# Maximum zone-centre phonon frequency without LO shift, density and volume per atom of crystals of two elements

We ran vdW-DF3-opt2 calculations in Quantum ESPRESSO on 8 crystals of two elements, and what you see in the table are the resulting maximum zone-centre phonon frequency without LO shift, density and volume per atom.

| crystal | structure | max. phonon at Γ, no LO shift (cm⁻¹) | density (g/cm³) | volume per atom (Å³) |
|---|---|---|---|---|
| CO | P2_13 | 2115.9 | 1.15 | 20.136 |
| MgB2 | P6/mmm | 683.8 | 2.67 | 9.519 |
| NbN | WC type | 540.4 | 8.21 | 10.818 |
| TiS2 | rutile | 399.1 | 3.21 | 19.306 |
| ZnS | wurtzite | 332.9 | 4.13 | 19.572 |
| AlRu | CsCl type | 314.1 | 7.97 | 13.346 |
| AlNi | CsCl type | 295.7 | 6.00 | 11.863 |
| Ag3Hg | Cu3Au type | 147.0 | 11.95 | 18.212 |

- If you sort by maximum zone-centre phonon frequency without LO shift, the density mostly goes down, so a higher maximum zone-centre phonon frequency without LO shift tends to come with a lower density.
- Against the trend, NbN has a higher maximum zone-centre phonon frequency without LO shift than ZnS, 540.4 cm⁻¹ against 332.9 cm⁻¹, and a density that is higher, 8.21 g/cm³ against 4.13 g/cm³.
- For maximum zone-centre phonon frequency without LO shift, the two ends are CO at 2115.9 cm⁻¹ and Ag3Hg at 147.0 cm⁻¹.